Computed band gap and effective electron mass of crystals that contain hafnium

The band gap and effective electron mass in the following table are calculated values. They were obtained with PBEsol in VASP for 16 crystals that contain hafnium. The column with the mean atomic mass was not calculated in the simulations but taken from the formula of each crystal.

```
crystal,structure,mean atomic mass (u),band gap (eV),electron mass (mₑ)
Hf2SiGe3N8,Cm,51,1.24,0.193
Sr2HfPbO6,Amm2,66,0.86,0.248
HfInAu,half-Heusler,163,0.37,0.301
Hf3Si2Ge2SnO16,Pmm2,46,1.74,0.397
ZrHf3Zn4O12,R3,54,3.57,0.408
Ba2SrHf3O9,P4/mmm,69,3.55,0.463
Mg2HfTiO6,Pmm2,37,2.59,0.466
BaSrZrHfO6,P4/mmm,59,3.28,0.506
LiHf2GaO6,Pmm2,53,1.70,0.544
Hf4Ni4Si3Pb,P-43m,103,0.56,0.557
Hf3Si3N8,C2,52,1.72,0.621
Hf2Si3C5,R3m,50,1.06,0.681
CaHf2SnO6,Amm2,61,2.74,0.772
Sr2HfTiO6,P4/mcc,50,2.65,0.813
ZrHfGeO6,P3m1,49,2.14,1.034
HfTiS4,Pmmn,59,0.44,1.280
```

The effective electron mass does not follow the mean atomic mass in any clear way here. Compare Hf2SiGe3N8 and Hf2Si3C5. Their mean atomic mass is almost equal, at 51 u and 50 u, while the effective electron mass is 0.193 mₑ for Hf2SiGe3N8 and 0.681 mₑ for Hf2Si3C5.